# Table of density and volume per atom for crystals of two elements

The table lists density and volume per atom for 9 crystals of two elements, calculated with vdW-DF2 in VASP. The mean atomic mass is not a calculated result. It follows from the formula.

```
crystal	mean atomic mass (u)	density (g/cm³)	volume per atom (Å³)
PbSe (rock salt)	143.09	7.2	32.9
Mg3Sb2 (P-3m1)	63.29	3.7	28.4
CaCl2 (rutile)	36.99	2.1	29.6
ScF3 (ReO3 type)	25.49	2.5	17.2
NbIr (P4/mmm)	142.56	13.7	17.2
NiO (rock salt)	37.35	6.2	10.1
Li2Se (antifluorite)	30.95	2.7	18.8
PbS (rock salt)	119.63	6.8	29.4
SrCd (CsCl type)	100.02	4.6	36.0
```

As a rule, the entries with higher densities also show higher mean atomic masses. The trend breaks for ScF3 and CaCl2. Although the density of ScF3 is higher, at 2.5 g/cm³ against 2.1 g/cm³, its mean atomic mass of 25.49 u is lower than the 36.99 u of CaCl2. Although the atoms of CaCl2 are heavier on average than those of ScF3, CaCl2 is less dense. The volume per atom is 29.6 Å³ against 17.2 Å³, and since density is mean atomic mass divided by volume per atom, this explains the difference. The density is highest for NbIr at 13.7 g/cm³ and lowest for CaCl2 at 2.1 g/cm³.